The table holds calculated band gap, density and volume per atom. It covers 8 crystals of two elements. The calculations used LDA in VASP. The mass column needs no calculation. The formula fixes it.

```
crystal     structure  band gap (eV)  mean atomic mass (u)  density (g/cm³)  volume per atom (Å³)
AlNi3           Fm-3m            0.0                    51             7.95                  10.6
BH3            P2_1/c            4.5                     3             0.78                   7.4
RbCl        CsCl type            5.1                    60             3.69                  27.2
SnSe        CsCl type            0.0                    99             7.16                  22.9
In2Au    antifluorite            0.0                   142            10.46                  22.6
SiGe           P4_122            0.3                    50             4.01                  20.9
PbS       zinc blende            0.4                   120             5.84                  34.0
CoSn2          I4/mcm            0.0                    99             9.48                  17.3
```

The density and the band gap tend to move in opposite directions. A higher density usually comes with a smaller band gap. Compare RbCl and BH3. The density of RbCl is higher: 3.69 g/cm³ against 0.78 g/cm³. But its band gap is larger: 5.1 eV against 4.5 eV.